### Results for crystals of space group R-3: maximum atomic spin moment and band gap

Calculations were carried out with GPAW 26.7.0 at the PBEsol level for 11 crystals of space group R-3. The maximum atomic spin moment and band gap obtained are listed below. All structures had been relaxed previously, using PBE. The mean atomic mass was determined from the formula of each crystal, not from the calculations.

```
crystal     mean atomic mass (u)  max. spin moment of an atom (μB)  band gap (eV)
LuTiB2O6                    34.0                               0.8            0.0
LiCuPO4                     23.6                               0.5            0.0
La2AlNiO6                   45.9                               0.8            0.0
La2AlRuO6                   50.2                               0.6            0.0
TiVO3                       29.4                               1.3            0.0
CoNiC2O6                    23.8                               2.5            0.3
CaLi3MnAs3                  42.6                               2.1            0.4
AlFeO3                      26.2                               3.9            0.9
HfNiO3                      57.0                               1.6            1.1
La2CrAlO6                   45.3                               2.6            1.7
HfMnO3                      56.3                               4.3            2.2
```

A larger band gap is, in most cases, accompanied by a larger maximum atomic spin moment. Not every pair fits. For HfNiO3 the band gap is 1.1 eV and the maximum atomic spin moment is 1.6 μB. For CoNiC2O6 they are 0.3 eV and 2.5 μB. The maximum atomic spin moment of HfNiO3 is smaller, although its band gap is larger.